## Crystals of space group P4/mmm: calculated density of states near the Fermi level and volume per atom

Listed here are 11 crystals of space group P4/mmm together with their density of states near the Fermi level and volume per atom, as calculated in VASP at the PBEsol level.

```
crystal     DOS within 0.2 eV of the Fermi level (states/eV per atom)  volume per atom (Å³)
Mg4As2Te                                                        0.461                24.655
ZrZn4Sb2P2                                                      0.239                21.148
Mg2ZnGeO4                                                       0.072                10.537
Ti4Cu3Ir                                                        1.168                14.128
Fe2Ni3Ru                                                        0.937                11.236
BaZrIn6                                                         0.489                25.300
Ti4Au3Ir                                                        1.415                16.130
SrFeSiO2                                                        0.546                14.348
Cs2InAuBr6                                                      0.093                32.728
CoRuSi4                                                         0.413                13.569
Rb2GaTlCl6                                                      0.182                29.568
```

Cs2InAuBr6 has the largest volume per atom in the table, at 32.728 Å³, while Mg2ZnGeO4 has the smallest, at 10.537 Å³. The density of states near the Fermi level shows no obvious dependence on the volume per atom across the table. Although the volume per atom is nearly equal for Ti4Cu3Ir and SrFeSiO2 (14.128 Å³ against 14.348 Å³), their density of states near the Fermi level differs markedly: 1.168 states/eV per atom against 0.546 states/eV per atom.